**Crystals that contain tin: mean nearest-neighbour distance, longitudinal speed of sound and Poisson's ratio**

Calculations with PET-MAD-S 1.6 in UPET 0.3.1 gave the mean nearest-neighbour distance, longitudinal speed of sound and Poisson's ratio of 11 crystals that contain tin. The table shows the results.

| crystal | mean nearest-neighbour distance (Å) | longitudinal speed of sound (km/s) | Poisson's ratio |
|---|---|---|---|
| Si4GeSn3 (Pm) | 2.476 | 4.9 | 0.272 |
| Ge5SnN8 (I-4) | 1.852 | 7.3 | 0.285 |
| Al2Sn (CdI2 type) | 2.876 | 3.9 | 0.453 |
| Si2GeSn5 (I-42m) | 2.659 | 4.1 | 0.286 |
| Ag2SnTe2Se (Cmc2_1) | 2.689 | 3.1 | 0.388 |
| Si4SnC5 (R3m) | 1.901 | 9.6 | 0.195 |
| Ge4Sn7C3 (R3m) | 2.382 | 4.3 | 0.283 |
| Si7Ge3Sn2 (Cm) | 2.423 | 5.7 | 0.249 |
| Si10GeSn (Pm) | 2.374 | 6.9 | 0.244 |
| Sn4Se3S5 (Cm) | 2.616 | 4.0 | 0.253 |
| Sn5C3 (P-43m) | 2.325 | 4.7 | 0.300 |

The Poisson's ratio ranges from 0.195 for Si4SnC5 to 0.453 for Al2Sn. There is an inverse trend between the Poisson's ratio and the longitudinal speed of sound. Crystals with a higher Poisson's ratio mostly show a lower longitudinal speed of sound. Ge5SnN8 and Sn4Se3S5 break the pattern. The Poisson's ratio is 0.285 for Ge5SnN8 and 0.253 for Sn4Se3S5. The longitudinal speed of sound is 7.3 km/s for Ge5SnN8 and 4.0 km/s for Sn4Se3S5, so that of Ge5SnN8 is higher. Ge5SnN8 and Si2GeSn5 have nearly the same Poisson's ratio, 0.285 and 0.286. Their longitudinal speed of sound differs clearly: 7.3 km/s against 4.1 km/s.